The table lists the change in volume per atom and maximum gap near the Fermi level of 12 point defects in crystals that contain gallium, which we calculate with r2SCAN in VASP 6.6.1.

```
crystal,crystal structure,defect,change in volume (%),max. gap near the Fermi level (eV)
AlGa2In2P5,R3m,"Zn-doped, cell of 30 atoms",-0.27,1.226
GaInAsP,Cm,12.5% Pb,2.58,0.351
GaAlN2,Cm,"As-doped, cell of 24 atoms",7.32,1.774
Al2GaAs3,P3m1,"Te-doped, cell of 24 atoms",2.77,1.464
Al2Ga3As2P3,Cm,25% Mg,1.43,1.558
Ga4CdSb4Se,R3m,"Te-doped, cell of 30 atoms",1.47,0.337
GaAlP2,P-4m2,"Hg-doped, cell of 32 atoms",1.24,1.772
Ga3B4P7,I-4m2,25% Sn,13.05,0.353
GaN,rock salt,12.5% Co,-2.08,0.421
Ga2InAs2P,Imm2,10% S,0.79,0.850
AlGa4P5,Imm2,10% C,-4.72,1.780
Al2GaInSb4,Cm,"Cd-doped, cell of 32 atoms",-0.31,0.739
```

Among the crystals, AlGa4P5 with 10% C reaches the largest maximum gap near the Fermi level with 1.780 eV, while Te-doped Ga4CdSb4Se shows the smallest maximum gap near the Fermi level with 0.337 eV. Comparing the maximum gap near the Fermi level with the change in volume per atom, we see no consistent pattern. The maximum gap near the Fermi level barely separates GaInAsP with 12.5% Pb (0.351 eV) from Ga3B4P7 with 25% Sn (0.353 eV), while the change in volume per atom does: 2.58 % against 13.05 %.